Formation energy, volume per atom, density and density of states near the Fermi level of crystals that contain tellurium

I ran rev-vdW-DF2 calculations in Quantum ESPRESSO 7.5 for 11 crystals that contain tellurium. The table gives their formation energy, volume per atom, density and density of states near the Fermi level.

| crystal | structure | formation energy (eV/atom) | volume per atom (Å³) | density (g/cm³) | DOS within 0.2 eV of the Fermi level (states/eV per atom) |
|---|---|---|---|---|---|
| Zr3Te2Se4 | P-3m1 | -1.231 | 26.683 | 5.8 | 0.214 |
| Zr3Te4 | R-3m | -0.641 | 28.270 | 6.6 | 0.765 |
| ZrMoTe4 | P-6m2 | -0.459 | 27.797 | 6.9 | 0.339 |
| Pt2Te2SeS | Pm | -0.348 | 21.878 | 9.6 | 0.323 |
| PtMoTe2Se2 | P-6m2 | -0.267 | 23.035 | 8.5 | 0.383 |
| PdPtTeS | R3m | -0.255 | 20.069 | 9.5 | 0.560 |
| ReWTe2S2 | P-6m2 | -0.167 | 21.744 | 8.8 | 0.313 |
| CuPbTeS | R3m | -0.105 | 24.858 | 7.2 | 0.612 |
| CdSiTe2Se | R3m | -0.085 | 26.205 | 6.0 | 0.403 |
| GeTe | Cmcm | 0.011 | 30.713 | 5.4 | 0.268 |
| WSnTe4 | P2/m | 0.019 | 29.299 | 7.7 | 0.518 |

Crystals with a larger volume per atom mostly have a lower density. It is a tendency, not a strict rule. WSnTe4 and CdSiTe2Se go against this. WSnTe4 has the larger volume per atom, 29.299 Å³ against 26.205 Å³. Yet its density is higher, 7.7 g/cm³ against 6.0 g/cm³. The atoms of WSnTe4 take up more room than those of CdSiTe2Se. Yet WSnTe4 is denser. Its atoms are heavier on average, 135.5 u against 94.9 u. Since density is mean atomic mass divided by volume per atom, the heavier atoms outweigh the extra volume. Pt2Te2SeS comes out with the highest density, 9.6 g/cm³. At the other end is GeTe, with 5.4 g/cm³.